The following table covers 16 crystals that contain germanium. Their density and density of states near the Fermi level are not measured values but results of r2SCAN calculations that I carried out with GPAW 26.7.0.

```
crystal      structure  density (g/cm³)  DOS within 0.2 eV of the Fermi level (states/eV per atom)
HfRhGe           P-62m            11.97                                                        0.6
Ti3TaSi3Ge          Pm             6.61                                                        0.5
GeSn3Pb4         P-43m             7.12                                                        0.2
Pd3PtSi2Ge2         Pm             9.52                                                        0.2
Co2Ge         P6_3/mmc             9.41                                                        0.9
ZnGeAs2            R3m             5.27                                                        0.1
LaRuGe3           I4mm             7.64                                                        0.4
Ti2GeC        P6_3/mmc             5.63                                                        0.4
MgCu2Ge        Heusler             6.61                                                        0.2
TiTaVGe3          Imm2             8.12                                                        0.7
CaGe2             R-3m             4.28                                                        0.1
GePb4C            P3m1             9.26                                                        0.4
GePb          wurtzite             7.36                                                        0.1
BaGe2        CdI2 type             5.57                                                        0.1
SiGe2C           P-4m2             4.68                                                        0.0
VPdGe           P4/nmm             8.54                                                        0.9
```

A higher density usually goes together with a higher density of states near the Fermi level in this table. The tendency does not hold for Pd3PtSi2Ge2 and Ti3TaSi3Ge. The density is 9.52 g/cm³ for Pd3PtSi2Ge2 and 6.61 g/cm³ for Ti3TaSi3Ge, so it is higher for Pd3PtSi2Ge2, whereas the density of states near the Fermi level of Pd3PtSi2Ge2 (0.2 states/eV per atom) is lower than that of Ti3TaSi3Ge (0.5 states/eV per atom). Pd3PtSi2Ge2 and Co2Ge are almost alike in density, at 9.52 g/cm³ and 9.41 g/cm³, while their density of states near the Fermi level differs clearly, being 0.2 states/eV per atom for Pd3PtSi2Ge2 and 0.9 states/eV per atom for Co2Ge. Whether each of these crystals can actually be made is not shown by such calculations. Some are known only on paper.